# Calculated electron affinity, band gap and ionisation energy for single layers that contain nitrogen

The table below lists the electron affinity, band gap and ionisation energy of 6 single layers that contain nitrogen, all calculated with SCAN in VASP. Before these calculations, the structures had already been relaxed with PBE.

```
crystal  electron affinity (eV)  band gap (eV)  ionisation energy (eV)
Sn2BrN                    4.814            0.8                     5.6
Ge2BrN                    4.356            1.2                     5.6
GeSnBrN                   4.535            1.0                     5.5
AsN                       3.185            2.1                     5.3
SbAsN2                    3.019            2.1                     5.1
SbN                       3.039            2.0                     5.1
```

Of the crystals in the table, 3 contain bromine. Their mean band gap is 1.0 eV, while the others have a mean of 2.1 eV. There is a tendency in the table: a larger electron affinity mostly comes with a smaller band gap. The tendency does not hold for AsN and SbN. The electron affinity of AsN is larger, 3.185 eV compared with 3.039 eV, but its band gap, 2.1 eV, is larger than that of SbN, 2.0 eV.